### Crystals of two elements: calculated elastic constant C44, elastic constant C33 and Young's modulus

The table lists the elastic constant C44, elastic constant C33 and Young's modulus of 15 crystals of two elements, which we calculate with PET-OMat-S in UPET.

<table>
<tr><th>crystal</th><th>structure</th><th>C44 (GPa)</th><th>C33 (GPa)</th><th>Young's modulus (GPa)</th></tr>
<tr><td>NiRu3</td><td>P-6m2</td><td>114</td><td>484.81</td><td>350.8</td></tr>
<tr><td>NbP</td><td>WC type</td><td>174</td><td>434.11</td><td>287.9</td></tr>
<tr><td>CoRh</td><td>WC type</td><td>90</td><td>312.95</td><td>257.5</td></tr>
<tr><td>CoNi3</td><td>I4/mmm</td><td>135</td><td>270.82</td><td>248.8</td></tr>
<tr><td>FeNi5</td><td>P-3m1</td><td>79</td><td>353.45</td><td>228.1</td></tr>
<tr><td>FeNi2</td><td>I4/mmm</td><td>121</td><td>245.25</td><td>214.1</td></tr>
<tr><td>WSi</td><td>WC type</td><td>173</td><td>351.50</td><td>207.2</td></tr>
<tr><td>Ni2Pd</td><td>P-3m1</td><td>71</td><td>332.93</td><td>202.6</td></tr>
<tr><td>NiAg</td><td>WC type</td><td>39</td><td>225.87</td><td>134.6</td></tr>
<tr><td>AlP</td><td>wurtzite</td><td>39</td><td>171.55</td><td>117.3</td></tr>
<tr><td>Zr2Pd</td><td>I4/mmm</td><td>53</td><td>131.49</td><td>111.2</td></tr>
<tr><td>NiAg</td><td>P-3m1</td><td>28</td><td>196.60</td><td>99.9</td></tr>
<tr><td>Ga2Cu</td><td>P4/mmm</td><td>19</td><td>98.92</td><td>50.9</td></tr>
<tr><td>CdTe</td><td>R3m</td><td>11</td><td>59.05</td><td>34.5</td></tr>
<tr><td>Cd7Pb</td><td>P4/mmm</td><td>3</td><td>42.29</td><td>10.8</td></tr>
</table>

NiRu3 has the highest elastic constant C33 in the table, 484.81 GPa, and Cd7Pb has the lowest elastic constant C33, 42.29 GPa. Sorting the rows by elastic constant C33 shows that the Young's modulus mostly grows along with it, so a higher elastic constant C33 tends to mean a higher Young's modulus. The tendency does not hold for WSi and CoNi3. Although WSi has the higher elastic constant C33 of the two, 351.50 GPa against 270.82 GPa, its Young's modulus of 207.2 GPa is lower than the 248.8 GPa of CoNi3.